**Results for crystals of space group P4/nmm: density of states near the Fermi level and volume per atom**

The following table gives the density of states near the Fermi level and volume per atom of 8 crystals of space group P4/nmm, as calculated in GPAW with PBE.

```
crystal    DOS within 0.2 eV of the Fermi level (states/eV per atom)  volume per atom (Å³)
Cu2As                                                           0.36                 14.55
MnWAs                                                           0.99                 14.16
PdIrGe                                                          0.69                 16.03
Cu2Ge                                                           0.37                 14.14
MnCuAs                                                          0.29                 14.53
LaCuSb2                                                         0.32                 25.19
CaZn2Ga2                                                        0.33                 19.58
LiBe2SiGe                                                       0.21                 14.28
```

At the upper end of the density of states near the Fermi level values is MnWAs, with 0.99 states/eV per atom. At the lower end is LiBe2SiGe, with 0.21 states/eV per atom. Knowing the volume per atom of a crystal in this table says little about its density of states near the Fermi level. MnWAs and LiBe2SiGe have nearly the same volume per atom (14.16 Å³ and 14.28 Å³), yet their values of density of states near the Fermi level differ clearly: 0.99 states/eV per atom and 0.21 states/eV per atom.